Computed values of effective hole mass, volume per atom, band gap and effective electron mass in crystals that contain zinc

GPAW 26.7.0 was used with PBEsol to calculate effective hole mass, volume per atom, band gap and effective electron mass. The calculations cover 14 crystals that contain zinc. The table below gives the results.

\begin{tabular}{lrrrrr}
\hline
crystal & structure & hole mass (mₑ) & volume per atom (Å³) & band gap (eV) & electron mass (mₑ) \\
\hline
ZnCd4Se5 & Cm & 0.2 & 26.8 & 0.564 & 0.1 \\
Zn5Te2Se3 & Imm2 & 0.4 & 24.4 & 0.799 & 0.1 \\
Zn4TeSe2S & P1 & 0.3 & 22.8 & 0.817 & 0.1 \\
Mg2ZnCdS3O & Pm & 0.6 & 19.5 & 1.215 & 0.2 \\
MgZn2CdSe3S & Cm & 0.3 & 23.8 & 1.304 & 0.1 \\
Mg2Zn2TeSe3 & Pm & 0.3 & 25.7 & 1.375 & 0.1 \\
Zn3CdS4 & Amm2 & 0.4 & 21.6 & 1.756 & 0.2 \\
ZnPbSb4O12 & P-31m & 1.4 & 13.0 & 1.817 & 0.3 \\
ZnS & P3m1 & 0.4 & 19.2 & 2.101 & 0.2 \\
ZnPtF6 & R-3 & 3.2 & 12.3 & 2.134 & 2.7 \\
Li2ZnSnS4 & I-4 & 0.5 & 21.1 & 2.146 & 0.3 \\
Li6ZnS4 & P6\_3mc & 0.7 & 16.0 & 2.885 & 0.4 \\
Ba2ZnGe2O7 & P-42\_1m & 3.0 & 16.2 & 3.094 & 0.4 \\
MgZnSi2N4 & Pc & 1.1 & 10.5 & 3.487 & 0.3 \\
\hline
\end{tabular}

The data show an inverse tendency. A larger volume per atom generally comes with a smaller effective hole mass. Compare Zn5Te2Se3 with Zn4TeSe2S. The volume per atom is 24.4 Å³ for Zn5Te2Se3 and 22.8 Å³ for Zn4TeSe2S, so it is larger for Zn5Te2Se3. The effective hole mass is 0.4 mₑ for Zn5Te2Se3 and 0.3 mₑ for Zn4TeSe2S, which is larger for Zn5Te2Se3.